### Density and mean nearest-neighbour distance in crystals of three elements

Here we compare density and mean nearest-neighbour distance for 17 crystals of three elements. The values come from calculations with revPBE, run in SIESTA. Mean atomic mass needs no calculation. The formula alone gives it.

```
crystal,structure,density (g/cm³),mean nearest-neighbour distance (Å),mean atomic mass (u)
Ni7RuSi4,P-3m1,7.5,2.3633,52.02
MgAl2C2,P-3m1,2.9,2.1254,20.46
Sn5Te4Se,C2/m,6.0,3.1643,118.29
ZrNF,half-Heusler,5.7,2.2687,41.41
KLaTe2,R-3m,4.4,3.3738,108.30
YRu3Si2,P6/mmm,7.5,2.5704,74.71
Mg8Ge3Sn,Pm-3m,3.1,2.8427,44.25
Ti3AlC2,P6_3/mmc,4.2,2.2463,32.43
Zr2SN2,Immm,4.6,2.2651,48.50
TaNb5N6,P-62m,9.3,2.2175,60.79
BaSrO2,P4/mmm,5.2,2.7309,64.24
SrNbO3,cubic perovskite,5.5,2.2144,45.70
CaMg3F8,Pm-3m,3.1,2.2460,22.08
In4CuPd,I422,8.1,2.8744,104.87
AlBP2,P-4m2,2.5,2.1411,24.93
Ti3NbO8,P2/m,4.5,1.9904,30.37
V4HCl,P-1,5.3,2.1915,40.04
```

Of all the crystals here, KLaTe2 has the largest mean nearest-neighbour distance. Its value is 3.3738 Å. The smallest mean nearest-neighbour distance is that of Ti3NbO8, 1.9904 Å. Crystals with a higher mean atomic mass mostly have a larger mean nearest-neighbour distance as well. The trend is not strict. TaNb5N6 goes against this. Its mean atomic mass is higher than that of ZrNF, 60.79 u against 41.41 u. Yet its mean nearest-neighbour distance is smaller: 2.2175 Å against 2.2687 Å.